# Point defects in crystals that contain germanium: change in volume per atom and distance to the site's neighbours

The following table contains calculated values: the change in volume per atom and distance to the site's neighbours of 7 point defects in crystals that contain germanium, obtained with PBEsol in GPAW.

| crystal | crystal structure | defect | change in volume (%) | mean distance to neighbours (Å) |
|---|---|---|---|---|
| Si3Ge2SnC2 | Pm | 25% P | 6.990 | 2.3807 |
| Si7Ge5 | Cm | 14.3% Ga | 1.242 | 2.4451 |
| Si6Ge5Sn | P3m1 | 5.56% Al | 0.634 | 2.4572 |
| Ge3N4 | I-43d | 16.7% Bi | 9.191 | 2.1305 |
| Si3Ge2Sn | P3m1 | As-doped, cell of 24 atoms | 0.219 | 2.4978 |
| GeTe | R3m | As-doped, +1.6% biaxial strain in the (0001) plane, cell of 32 atoms | -1.929 | 2.8081 |
| Ge2TeS | R3m | 25% Bi | -0.811 | 2.9070 |

The distance to the site's neighbours ranges from 2.1305 Å for Ge3N4 with 16.7% Bi to 2.9070 Å for Ge2TeS with 25% Bi. The change in volume per atom and the distance to the site's neighbours tend to move in opposite directions: where the change in volume per atom is larger, the distance to the site's neighbours is usually smaller. Not every pair follows this pattern. For Ge2TeS with 25% Bi the change in volume per atom is -0.811 % and for As-doped GeTe it is -1.929 %, so Ge2TeS with 25% Bi has the larger change in volume per atom, yet the distance to the site's neighbours of Ge2TeS with 25% Bi, 2.9070 Å, is larger than the 2.8081 Å of As-doped GeTe.